### Calculated phonon-limited electron mobility at 300 K, effective hole mass, electronic permittivity and Poisson's ratio for crystals with the zinc-blende structure

I calculated the phonon-limited electron mobility at 300 K, effective hole mass, electronic permittivity and Poisson's ratio of 8 crystals with the zinc-blende structure with PBEsol in Quantum ESPRESSO, and the results are in the table below. The mobility also draws on other calculations: HSE06 bands from VASP, and GGA electron–phonon couplings from Quantum ESPRESSO.

| crystal | electron mobility at 300 K (cm²/(V s)) | hole mass (mₑ) | electronic relative permittivity | Poisson's ratio |
|---|---|---|---|---|
| MgS | 212 | 0.66 | 4.15 | 0.3564 |
| BeS | 571 | 0.45 | 5.38 | 0.2227 |
| ZnS | 459 | 0.35 | 6.09 | 0.3123 |
| AlP | 525 | 0.34 | 8.33 | 0.2751 |
| BP | 1398 | 0.28 | 9.31 | 0.1352 |
| BAs | 1351 | 0.23 | 9.87 | 0.1514 |
| AlSb | 343 | 0.17 | 11.98 | 0.2723 |
| SiGe | 881 | 0.15 | 15.07 | 0.2166 |

- Of all the crystals here, MgS has the highest Poisson's ratio (0.3564), while BP has the lowest (0.1352).
- Crystals with a higher Poisson's ratio mostly have a lower phonon-limited electron mobility at 300 K.
- Compare ZnS and AlSb: the Poisson's ratio is higher for ZnS (0.3123, against 0.2723), but the phonon-limited electron mobility at 300 K is higher (459 cm²/(V s), against 343 cm²/(V s)).
- If you separate the 3 crystals that contain sulfur from the others, the mean Poisson's ratio comes to 0.2971 for them and 0.2101 for the rest.